**Crystals of space group P-43m: band gap, volume per atom and density**

The band gap, volume per atom and density given here for 9 crystals of space group P-43m were obtained by calculation, using r2SCAN as implemented in VASP 6.6.1. The column with the mean atomic mass is derived from the formula of each crystal rather than calculated.

```
crystal    band gap (eV)  volume per atom (Å³)  mean atomic mass (u)  density (g/cm³)
Mg3Sb2As4           0.00                28.000                    68             4.06
MgZn3Te4            1.89                29.824                    91             5.09
Al4As3N             0.34                18.901                    43             3.81
NbCu3S4             1.84                20.612                    51             4.15
Zn3CdSe4            1.57                24.182                    78             5.36
TiAl3N4             0.00                10.954                    23             3.50
TaCu3S4             2.10                20.744                    62             5.00
AlB3P4              1.20                13.810                    23             2.76
VCu3S4              1.20                19.416                    46             3.95
```

As a general tendency, the density is higher where the band gap is larger. AlB3P4 and Mg3Sb2As4 go against this tendency. The band gap of AlB3P4 (1.20 eV) is larger than that of Mg3Sb2As4 (0.00 eV), yet its density (2.76 g/cm³) is lower than the density of Mg3Sb2As4 (4.06 g/cm³). If the table is split into the 3 crystals that contain aluminium and the rest, the mean band gap is 0.51 eV for the first group and 1.43 eV for the second.